Results for crystals that contain indium: elastic constant C11 and density

For this table we calculated the elastic constant C11 and density of 11 crystals that contain indium, using MACE-MPA-0+D3(BJ) as implemented in MACE 0.3.16. The mean atomic mass column needs no calculation of its own, since the formula fixes it.

```
crystal,C11 (GPa),density (g/cm³),mean atomic mass (u)
AlIn3Bi4 (P3m1),49.33,6.9,150.92
GaInTeSe (P-6m2),54.97,5.5,97.78
In4SbAs2P (P3m1),81.99,5.4,95.23
In4TeSeS2 (P3m1),60.31,5.1,91.25
In6SbAs2P3 (P3m1),96.46,5.2,87.79
InS (P6_3/mmc),84.44,4.5,73.44
NaCaIn3P4 (P-43m),74.97,3.7,59.05
YSc2InN4 (R3m),372.57,5.9,43.71
Zn2AlGaIn2O8 (R3m),234.64,5.9,41.79
Sc2GaInO6 (P-6m2),254.19,5.0,37.04
Sc2Al2InN5 (R3m),416.80,5.3,32.87
```

The elastic constant C11 spans from 49.33 GPa for AlIn3Bi4 up to 416.80 GPa for Sc2Al2InN5. Looking at elastic constant C11 and mean atomic mass side by side, most crystals with a higher elastic constant C11 show a lower mean atomic mass. An example that goes the other way: the elastic constant C11 of In6SbAs2P3 (96.46 GPa) is higher than that of NaCaIn3P4 (74.97 GPa), and still In6SbAs2P3 has a higher mean atomic mass, 87.79 u compared with 59.05 u. Grouping the rows helps here: the crystals that contain scandium, 3 in all, have a mean elastic constant C11 of 347.85 GPa, and the others have a mean of 92.14 GPa.